**Data on crystals of space group I4_1/amd: density and volume per atom**

The values in this table are calculated density and volume per atom for 8 crystals of space group I4_1/amd, obtained with CHGNet 0.3.0 as implemented in the chgnet package. The mean atomic mass is not a calculated result but follows from the formula.

| crystal | density (g/cm³) | volume per atom (Å³) | mean atomic mass (u) |
|---|---|---|---|
| SrSi2 | 3.422 | 23.26 | 47.93 |
| Fe2PO5 | 3.949 | 11.70 | 27.83 |
| Fe2AsO5 | 4.327 | 12.79 | 33.33 |
| ZrSiO4 | 4.482 | 11.32 | 30.55 |
| Fe2SbO5 | 4.607 | 14.12 | 39.18 |
| LiGaO2 | 4.936 | 9.14 | 27.17 |
| LaSi2 | 4.992 | 21.63 | 65.03 |
| PdO2 | 5.859 | 13.08 | 46.14 |

Crystals with a higher mean atomic mass mostly have a larger volume per atom as well. ZrSiO4 departs from this pattern relative to Fe2PO5. Its mean atomic mass is higher, 30.55 u against 27.83 u, while its volume per atom is smaller, 11.32 Å³ against 11.70 Å³.

The mean volume per atom is 18.74 Å³ for the 3 crystals that contain silicon and 12.17 Å³ for the others. In Fe2PO5 11.70 Å³, Fe2AsO5 12.79 Å³, Fe2SbO5 14.12 Å³, only one element changes, down its group, and the volume per atom grows with every step. The largest volume per atom in the table belongs to SrSi2, at 23.26 Å³, and the smallest to LiGaO2, at 9.14 Å³.